Data set: point defects in crystals that contain gallium and their maximum atomic spin moment, maximum gap near the Fermi level and distance to the site's neighbours

The maximum atomic spin moment, maximum gap near the Fermi level and distance to the site's neighbours of 7 point defects in crystals that contain gallium are given below. These values come from calculations with r2SCAN+D3(BJ) in the unnamed plane-wave code.

| crystal | crystal structure | defect | max. spin moment of an atom (μB) | max. gap near the Fermi level (eV) | mean distance to neighbours (Å) |
|---|---|---|---|---|---|
| AlGaO3 | R-3 | 25% Zn | 0.15 | 4.20 | 2.031 |
| GaInO3 | R3c | 25% Zn | 0.16 | 2.20 | 2.078 |
| GaS | R-3m | Ge-doped, cell of 28 atoms | 0.17 | 1.11 | 2.467 |
| YGaO3 | P6_3cm | Zn-doped, cell of 30 atoms | 0.17 | 3.33 | 2.025 |
| GaP | zinc blende | Se-doped, cell of 32 atoms | 0.31 | 0.46 | 2.589 |
| GaN | wurtzite | Au-doped, cell of 36 atoms | 0.49 | 1.09 | 2.167 |
| GaSe | P6_3/mmc | Fe-doped, cell of 32 atoms | 3.65 | 0.46 | 2.429 |

The distance to the site's neighbours ranges from 2.025 Å for Zn-doped YGaO3 to 2.589 Å for Se-doped GaP. So Se-doped GaP has the largest value, and Zn-doped YGaO3 has the smallest. A tendency appears when we sort by the maximum gap near the Fermi level. As the maximum gap near the Fermi level becomes larger, the distance to the site's neighbours mostly becomes smaller.

An exception to the trend: AlGaO3 with 25% Zn has a larger maximum gap near the Fermi level than Zn-doped YGaO3 (4.20 eV against 3.33 eV), but a larger distance to the site's neighbours (2.031 Å against 2.025 Å). Some crystals here contain oxygen, namely 3 of them. Their distance to the site's neighbours averages 2.045 Å. The rest average 2.413 Å.